In the following table I have gathered the minimum direct gaps of 7 crystals that contain sulfur, which were obtained from mBJ+SOC calculations carried out in VASP. Before these calculations, the structures of the crystals had been relaxed with a different method, PBEsol. It should be said that the mean atomic mass does not come from the calculations but simply from the formula of each crystal.

\begin{tabular}{lrrr}
\hline
crystal & structure & mean atomic mass (u) & minimum direct gap (eV) \\
\hline
Pb2SeS & R-3m & 131 & 0.5 \\
PbS & rock salt & 120 & 0.6 \\
SnS & wurtzite & 75 & 1.1 \\
SnS & Pnma & 75 & 1.1 \\
SnS & zinc blende & 75 & 1.2 \\
Cd3HgSe2S2 & Pmm2 & 95 & 1.5 \\
NaYbS2 & R-3m & 65 & 4.3 \\
\hline
\end{tabular}

There is a tendency in the table for a larger minimum direct gap to go together with a lower mean atomic mass, even if not every crystal fits it. An example that breaks the trend is Cd3HgSe2S2, whose minimum direct gap of 1.5 eV is larger than the 1.1 eV of SnS (wurtzite), but whose mean atomic mass of 95 u is higher than the 75 u of SnS (wurtzite). Of all the crystals in the table, NaYbS2 has the largest minimum direct gap at 4.3 eV, while Pb2SeS has the smallest minimum direct gap at 0.5 eV.